# Table of densities for crystals of space group Pm-3n

Calculations with PBE in the unnamed plane-wave code give the densities of the 18 crystals of space group Pm-3n shown in the table. The mean atomic mass is not a result of the calculations. It follows directly from the chemical formula.

| crystal | mean atomic mass (u) | density (g/cm³) |
|---|---|---|
| Na | 23.0 | 1.02 |
| SiC | 20.0 | 2.60 |
| AlN | 20.5 | 2.63 |
| BN | 12.4 | 2.83 |
| CsBe3S3 | 36.6 | 3.54 |
| RbSi3Ge3 | 55.4 | 3.78 |
| CdSe | 95.7 | 4.32 |
| ZnO | 40.7 | 4.48 |
| B3As | 26.8 | 4.55 |
| GaN | 41.9 | 4.82 |
| V3Si | 45.2 | 5.78 |
| Ge | 72.6 | 6.05 |
| GaSb3 | 108.8 | 6.83 |
| Ni3O | 48.0 | 7.42 |
| Mo3Si | 79.0 | 8.89 |
| Mo | 96.0 | 9.94 |
| Nb3Tl | 120.8 | 10.49 |
| Ru | 101.1 | 11.81 |

Of all entries, Ru has the highest density (11.81 g/cm³) and Na the lowest (1.02 g/cm³). Crystals with a higher density tend to have a higher mean atomic mass as well. An exception: V3Si has a higher density than CdSe (5.78 g/cm³ and 4.32 g/cm³), but the mean atomic mass of V3Si, 45.2 u, is lower than that of CdSe, 95.7 u. Density equals the mean atomic mass divided by the volume per atom. For CdSe the volume per atom is 36.8 Å³, for V3Si it is 13.0 Å³. The larger volume of CdSe more than offsets its heavier atoms, which makes CdSe the less dense crystal.